Calculated volume per atom and bulk modulus of crystals that contain tin

Using the unnamed code at the LDA level, we calculated the volume per atom and bulk modulus of 12 crystals that contain tin. The results are tabulated below. The mean atomic mass column is taken from the formula rather than from the calculations.

| crystal | structure | mean atomic mass (u) | volume per atom (Å³) | bulk modulus (GPa) |
|---|---|---|---|---|
| GeSn | zinc blende | 95.67 | 27.8 | 56 |
| Si3Sn | P-4m2 | 50.74 | 22.8 | 79 |
| MgSnN2 | R3m | 42.76 | 13.7 | 130 |
| WMo2Sn6 | C222 | 120.89 | 18.7 | 149 |
| Sc2CdSnO6 | P-6m2 | 41.70 | 12.6 | 150 |
| W2MoSn6 | C222 | 130.65 | 18.7 | 152 |
| Mn3Ge2Sn | P6/mmm | 71.46 | 14.9 | 153 |
| HfSnPb2O6 | C2/m | 80.76 | 13.2 | 179 |
| Si3SnC4 | P-43m | 31.38 | 11.3 | 205 |
| SnO2 | P4_2/mnm | 50.24 | 11.9 | 207 |
| Ti4Fe8Sn3C | Pm-3m | 62.90 | 12.0 | 233 |
| SiGe2SnO8 | Cmm2 | 35.00 | 9.4 | 253 |

Sorting the table by volume per atom shows the bulk modulus generally decreasing, with some exceptions. For W2MoSn6 and MgSnN2 the pattern is reversed: W2MoSn6 has the larger volume per atom (18.7 Å³ vs 13.7 Å³) but the higher bulk modulus (152 GPa vs 130 GPa). Averaged over the 4 crystals that contain oxygen, the bulk modulus is 197 GPa. The remaining crystals average 145 GPa. In terms of bulk modulus, the extremes are SiGe2SnO8 (253 GPa) and GeSn (56 GPa).